**Point defects in crystals that contain chlorine: maximum atomic spin moment and gap between filled and empty levels**

Below are 6 point defects in crystals that contain chlorine. Their maximum atomic spin moment and gap between filled and empty levels were calculated with LDA. The program was GPAW 26.7.0. The atomic positions and cells had already been relaxed with r2SCAN+D3(BJ).

\begin{tabular}{lrrrr}
\hline
crystal & crystal structure & defect & max. spin moment of an atom (μB) & gap between filled and empty levels (eV) \\
\hline
BeCl2 & Ibam & Be vacancy, cell of 29 atoms & 0.22 & 0.44 \\
ZrI2Cl2 & P2/c & Se-doped, cell of 30 atoms & 0.22 & 0.22 \\
Mg3ICl5 & P31m & Cu interstitial, cell of 28 atoms & 0.22 & 0.07 \\
TaI2Cl2 & Immm & I vacancy (site 2 of 2), cell of 29 atoms & 0.21 & 0.03 \\
NbCl3O & P-42\_1m & 25\% N & 0.30 & 0.00 \\
SbI3Cl8 & P-1 & 16.7\% Se & 0.16 & 0.00 \\
\hline
\end{tabular}

The largest maximum atomic spin moment in the table belongs to NbCl3O with 25% N, at 0.30 μB. The smallest belongs to SbI3Cl8 with 16.7% Se, at 0.16 μB. The maximum atomic spin moment does not tell us much about the gap between filled and empty levels here.